Density and volume per atom across crystals that contain silicon, computed values

The values in the table are computed ones: the density and volume per atom of 10 crystals that contain silicon, from PBE+D3(BJ) runs in VASP 6.6.1. The mean atomic mass in the table is not a result of the calculations but follows directly from the formula.

```
crystal          density (g/cm³)  mean atomic mass (u)  volume per atom (Å³)
WSi2 (P6_222)               10.1                  80.0                  13.2
Mo3Si (Pm-3n)                9.1                  79.0                  14.3
Ni2Si (Pnma)                 7.6                  48.5                  10.6
MoSi2 (I4/mmm)               6.4                  50.7                  13.1
TiSi2 (Fddd)                 4.2                  34.7                  13.6
SiGe (R-3m)                  3.9                  50.4                  21.4
SrCdSiS4 (Ama2)              3.6                  50.9                  23.4
KYSi4 (P4/mmm)               2.9                  40.1                  22.9
SiO2 (P4_12_12)              2.4                  20.0                  13.7
RbSi2 (I4/mmm)               2.2                  47.2                  36.3
```

There is a tendency in the table: a higher density mostly comes with a smaller volume per atom. Compare WSi2 with Ni2Si. Although WSi2 has a higher density (10.1 g/cm³ versus 7.6 g/cm³), its volume per atom is larger (13.2 Å³ versus 10.6 Å³). The higher density of WSi2 comes from the mass of its atoms. Their average is 80.0 u, against 48.5 u for Ni2Si, and that more than offsets the extra volume per atom.